Formation energies of crystals that contain tungsten

Here we compare formation energies for 21 crystals that contain tungsten. The values come from calculations with PBE, run in VASP 6.6.1. Mean atomic mass needs no calculation. The formula alone gives it.

| crystal | mean atomic mass (u) | formation energy (eV/atom) |
|---|---|---|
| NaWH3O (P-1) | 38 | −0.400 |
| W2SO9 (Cmmm) | 45 | −1.414 |
| W2SiGeO8 (Imm2) | 50 | −1.833 |
| Ba2WMoO8 (I-4) | 57 | −2.628 |
| W2Mo3N5 (P-6m2) | 73 | −0.238 |
| WMoB2 (I4_1md) | 75 | −0.447 |
| ZrWN2 (P3m1) | 76 | −0.745 |
| ZrW3Si7Ge (I4mm) | 76 | −0.272 |
| HfWMo2N4 (C2/m) | 76 | −0.613 |
| Al5W3 (P4/mmm) | 86 | 0.032 |
| Ta4WMoC6 (P3m1) | 90 | −0.374 |
| TaWMo2As2P2 (Pm) | 96 | −0.435 |
| Hf4WN5 (I4/mmm) | 97 | −1.367 |
| W3Si2Ge4 (Fmm2) | 100 | −0.035 |
| Pd2W3Si3Ge (Fmm2) | 102 | 0.092 |
| HfWSi2 (Pmc2_1) | 105 | −0.317 |
| W2C (P-31m) | 127 | −0.050 |
| Ta2WMo2 (C2/m) | 148 | −0.097 |
| NaW7 (P-4m2) | 164 | 0.631 |
| TaW4 (Fmmm) | 183 | −0.044 |
| ReW3 (R-3m) | 184 | 0.050 |

Formation energy spans from −2.628 eV/atom for Ba2WMoO8 to 0.631 eV/atom for NaW7. So NaW7 has the highest formation energy and Ba2WMoO8 the lowest formation energy. In most cases, the mean atomic mass is higher when the formation energy is higher. This is a tendency, not a law.

W2Mo3N5 goes against this. Its formation energy is higher than that of Hf4WN5, −0.238 eV/atom against −1.367 eV/atom. Yet its mean atomic mass is lower: 73 u against 97 u. Another case goes against the trend. Compare Al5W3 with HfWSi2. For formation energy, Al5W3 leads with 0.032 eV/atom, while HfWSi2 has −0.317 eV/atom. For mean atomic mass, the order does not follow: Al5W3 has 86 u, HfWSi2 has 105 u, so the value for Al5W3 is lower.

Keep in mind one limit. These calculations cannot tell whether every crystal here can be made. Some of them exist only on paper.